Crystals of space group P3m1 that contain germanium: formation energy, mean nearest-neighbour distance and maximum zone-centre phonon frequency without LO shift

We calculated the formation energy, mean nearest-neighbour distance and maximum zone-centre phonon frequency without LO shift of 13 crystals of space group P3m1 that contain germanium. The method was PET-MAD-S 1.6, and the program was UPET 0.3.1. The mean atomic mass is derived from the formula of each crystal. It is not an output of the calculations.

| crystal | formation energy (eV/atom) | mean nearest-neighbour distance (Å) | max. phonon at Γ, no LO shift (cm⁻¹) | mean atomic mass (u) |
|---|---|---|---|---|
| ZrSi5Ge6 | 0.10 | 2.4211 | 402.57 | 55.62 |
| Ge3C | 0.56 | 2.1244 | 619.73 | 57.48 |
| Si4GePb | 0.21 | 2.4078 | 483.96 | 65.36 |
| TaSi2Ge2C | 0.23 | 2.1740 | 638.78 | 65.73 |
| Si3Ge9Sn4 | 0.10 | 2.5003 | 444.15 | 75.80 |
| Zr4Ge3Sn | -0.09 | 2.7018 | 244.25 | 87.69 |
| TaSiGe2 | 0.58 | 2.4349 | 404.54 | 88.57 |
| Ge2SnTe2Se | -0.16 | 2.8291 | 184.46 | 99.69 |
| Ge5Pb3 | 0.23 | 2.5929 | 260.32 | 123.09 |
| Ge4SnPb3 | 0.19 | 2.6900 | 242.16 | 128.85 |
| Pt7Si2Ge2 | -0.36 | 2.4628 | 393.37 | 142.45 |
| La2Au2GePb | -0.83 | 2.8986 | 142.30 | 158.60 |
| Ge2Pb9C | 0.53 | 2.7064 | 445.39 | 168.51 |

The formation energy of TaSiGe2 is the highest in this set, at 0.58 eV/atom. At the other end, La2Au2GePb has a formation energy of -0.83 eV/atom. There is a tendency for formation energy and maximum zone-centre phonon frequency without LO shift to move in the same direction. Crystals with a higher formation energy mostly show a higher maximum zone-centre phonon frequency without LO shift. Compare Ge5Pb3 with Si3Ge9Sn4. The formation energy is 0.23 eV/atom for Ge5Pb3 and 0.10 eV/atom for Si3Ge9Sn4. The maximum zone-centre phonon frequency without LO shift, however, is 260.32 cm⁻¹ for Ge5Pb3 and 444.15 cm⁻¹ for Si3Ge9Sn4, so that of Ge5Pb3 is lower. The 3 crystals that contain carbon have a mean formation energy of 0.44 eV/atom. For the others, the mean is 0.00 eV/atom.